This table covers 7 crystals of space group I4_1/amd. For each crystal it gives volume per atom and maximum zone-centre phonon frequency without LO shift. The values come from PBEsol calculations run in the unnamed plane-wave code.

\begin{tabular}{lrr}
\hline
crystal & volume per atom (Å³) & max. phonon at Γ, no LO shift (cm⁻¹) \\
\hline
W2N & 11.90 & 653.14 \\
ThO2 & 19.41 & 501.59 \\
HfSiSe4 & 24.07 & 464.25 \\
TaGaO4 & 11.02 & 923.42 \\
LaGa2 & 23.02 & 239.72 \\
YVO4 & 13.14 & 900.24 \\
TiO2 & 11.31 & 618.44 \\
\hline
\end{tabular}

The volume per atom ranges from 11.02 Å³ for TaGaO4 to 24.07 Å³ for HfSiSe4. Sorting by volume per atom gives a rough picture of the maximum zone-centre phonon frequency without LO shift. Crystals with a larger volume per atom mostly have a lower maximum zone-centre phonon frequency without LO shift. YVO4 and TiO2 are an example of an exception. Although the volume per atom of YVO4 is larger, at 13.14 Å³ against 11.31 Å³, its maximum zone-centre phonon frequency without LO shift is higher, at 900.24 cm⁻¹ against 618.44 cm⁻¹. Consider the 4 crystals that contain oxygen. Their volume per atom averages 13.72 Å³. The remaining crystals average 19.66 Å³.